Table of crystals that contain zinc with volume per atom, band gap and formation energy

Below are 9 crystals that contain zinc. Their volume per atom, band gap and formation energy were calculated with PW91. The program was SIESTA.

| crystal | volume per atom (Å³) | band gap (eV) | formation energy (eV/atom) |
|---|---|---|---|
| MgZn4SeS4 (R3m) | 21.752 | 1.7 | −0.93 |
| ZnGa2Se4 (I-4) | 24.925 | 1.4 | −0.68 |
| ZnAlTlO4 (R3m) | 12.325 | 0.8 | −1.83 |
| BaZn2P2 (I4/mmm) | 21.225 | 0.0 | −0.76 |
| MgZn2 (cubic Laves) | 16.135 | 0.0 | −0.17 |
| Zn6Se5S (C2/m) | 19.091 | 0.0 | −0.48 |
| Zn3As2 (Pn-3m) | 21.211 | 0.0 | 0.10 |
| ZnCu2SnSe2S2 (P-4) | 22.261 | 0.0 | −0.43 |
| TiZn (CsCl type) | 15.370 | 0.0 | −0.18 |

Compare the formation energy with the band gap. Where the formation energy is higher, the band gap tends to be smaller. Not every pair follows the trend. For MgZn4SeS4, the formation energy is −0.93 eV/atom and the band gap is 1.7 eV. For ZnAlTlO4, they are −1.83 eV/atom and 0.8 eV. So MgZn4SeS4 has the higher formation energy but the larger band gap.